Results for crystals of space group I-4m2 that contain oxygen: band gaps

For 7 crystals of space group I-4m2 that contain oxygen, the band gaps were calculated with PBE+U using SIESTA 5.4.2, and the results are given below. The geometries had been relaxed with a different method, PBE, prior to these calculations. The column for mean atomic mass was derived from the chemical formula, not calculated.

| crystal | mean atomic mass (u) | band gap (eV) |
|---|---|---|
| HfTiO4 | 48.39 | 2.7 |
| HfTiSi2O8 | 34.21 | 2.8 |
| HfTiSiGeO8 | 37.92 | 2.9 |
| HfTiGe2O8 | 41.63 | 3.0 |
| ZrHfTi2O8 | 41.12 | 3.6 |
| ZrHfGe2O8 | 45.25 | 4.0 |
| ZrHfSi2O8 | 37.82 | 4.5 |

In these results, mean atomic mass and band gap did not appear to be related in any clear way. Averaged over the 3 crystals that contain zirconium, the band gap was 4.0 eV. For the remaining crystals the mean was 2.9 eV.